### Computed bulk modulus and volume per atom for crystals that contain silicon

We calculated the bulk modulus and volume per atom of 17 crystals that contain silicon with PET-OMAD-S, using UPET 0.3.1, and the results are given below. The calculations gave no answer on whether each of these crystals can be made. Some have been described only on paper.

```
crystal       structure  bulk modulus (GPa)  volume per atom (Å³)
Si7SnC8              Pm                 201                 10.99
SiGe              P-6m2                  75                 21.21
NbWSi4             Cmme                 185                 13.88
Si3Ge2SnC2         P3m1                 105                 16.74
NbWSi2Ge2          Amm2                 175                 14.62
Ta2VSi6            C222                 177                 13.75
SiAs2              Pa-3                  86                 18.27
Li6WSiO8             Pm                  64                 10.52
Si3Ge6SnPb2          Cm                  56                 25.47
Si5Sn3               Pm                  64                 24.89
Si7C              P-4m2                 105                 17.24
ZrSi4GeN8            Pm                 194                 11.85
CaSi2          I4_1/amd                  64                 19.95
WSiGe              Cmmm                 201                 14.14
LaAg3Si2         P6/mmm                  93                 18.95
Mg2SiGeSe6           R3                  61                 21.64
Pd3Pt5Si4Ge4         Cm                 163                 15.39
```

As a tendency, crystals with a higher bulk modulus showed a smaller volume per atom. This did not hold for Pd3Pt5Si4Ge4 and Li6WSiO8. Pd3Pt5Si4Ge4 had a higher bulk modulus (163 GPa, against 64 GPa for Li6WSiO8), and yet its volume per atom was larger: 15.39 Å³ against 10.52 Å³.